## Outward shift of the neighbours and gap between filled and empty levels of point defects in crystals that contain zirconium

We calculated the outward shift of the neighbours and gap between filled and empty levels for 6 point defects in crystals that contain zirconium, using PBE in CP2K, and collected the results in the table that follows.

\begin{tabular}{lrrrr}
\hline
crystal & crystal structure & defect & mean outward shift of neighbours (Å) & gap between filled and empty levels (eV) \\
\hline
ZrPtSi & Pnma & Si vacancy, cell of 23 atoms & -0.06 & 0.000 \\
ZrSiS & P4/nmm & S-on-Si antisite, cell of 24 atoms & 0.03 & 0.000 \\
Zr2SiGeO8 & P-4m2 & Ge-on-Zr antisite, cell of 24 atoms & -0.18 & 3.733 \\
ZrTi2Pb3O9 & Pmm2 & O vacancy (site 5 of 6), cell of 29 atoms & 0.01 & 0.716 \\
ZrSO & P4/nmm & Zr vacancy, cell of 23 atoms & 0.17 & 0.000 \\
ZrTiPb2O6 & Imm2 & Ti-on-Zr antisite, cell of 40 atoms & -0.08 & 2.542 \\
\hline
\end{tabular}

If you sort by outward shift of the neighbours, the gaps between filled and empty levels tend to drop as you go, so a larger outward shift of the neighbours mostly goes with a smaller gap between filled and empty levels. The tendency does not hold for every pair. The O vacancy in ZrTi2Pb3O9 has the larger outward shift of the neighbours (0.01 Å against −0.06 Å for the Si vacancy in ZrPtSi), yet its gap between filled and empty levels of 0.716 eV is larger than that of the Si vacancy in ZrPtSi, at 0.000 eV.